The table lists the maximum atomic spin moments of 7 crystals of space group R3, calculated with HSE06 in the unnamed code. Structural relaxation had been done earlier with PBE, and those structures were used as input. The mean atomic mass required no calculation. It was determined from the formula of each crystal.

| crystal | max. spin moment of an atom (μB) | mean atomic mass (u) |
|---|---|---|
| TiRu2BiO6 | 0.60 | 55.50 |
| Ni3SO6 | 1.71 | 30.41 |
| VCr2AlO6 | 2.50 | 27.79 |
| TiFe2BiO6 | 4.00 | 46.45 |
| TiVMn2O6 | 4.10 | 30.47 |
| TiNbMn2O6 | 4.15 | 34.66 |
| TiTaMn2O6 | 4.17 | 43.47 |

The largest maximum atomic spin moment was found for TiTaMn2O6, at 4.17 μB. The smallest maximum atomic spin moment belonged to TiRu2BiO6, at 0.60 μB. The maximum atomic spin moment showed no clear dependence on mean atomic mass across the table. A similar mean atomic mass did not mean a similar maximum atomic spin moment: Ni3SO6 and TiVMn2O6 had 30.41 u and 30.47 u, yet 1.71 μB and 4.10 μB.